Calculated distance to the site's neighbours and change in volume per atom of point defects in crystals that contain sulfur

We calculated the distance to the site's neighbours and change in volume per atom for 6 point defects in crystals that contain sulfur with SOGGA in VASP, and the results are listed below.

| crystal | crystal structure | defect | mean distance to neighbours (Å) | change in volume (%) |
|---|---|---|---|---|
| CuInS2 | I-42d | 25% Cd | 2.52 | 6.509 |
| HgS | zinc blende | 12.5% Cl | 2.83 | 3.632 |
| CsMo3S3 | P6_3/m | Ti-doped, cell of 28 atoms | 2.64 | 0.184 |
| V5S4 | I4/m | Ni-doped, cell of 27 atoms | 2.44 | 0.060 |
| Zn3Cd2Se4S | R3m | Ga-doped, cell of 40 atoms | 2.40 | -0.245 |
| Cd3HgS4 | P-43m | Au-doped, cell of 32 atoms | 2.43 | -0.954 |

There is a tendency here: a larger distance to the site's neighbours usually goes along with a larger change in volume per atom. HgS with 12.5% Cl and CuInS2 with 25% Cd go against this. With 2.83 Å, HgS with 12.5% Cl has the larger distance to the site's neighbours (for CuInS2 with 25% Cd it is 2.52 Å), but the change in volume per atom of HgS with 12.5% Cl, 3.632 %, is smaller than that of CuInS2 with 25% Cd, 6.509 %. The largest change in volume per atom belongs to CuInS2 with 25% Cd (6.509 %), and the smallest to Au-doped Cd3HgS4 (-0.954 %).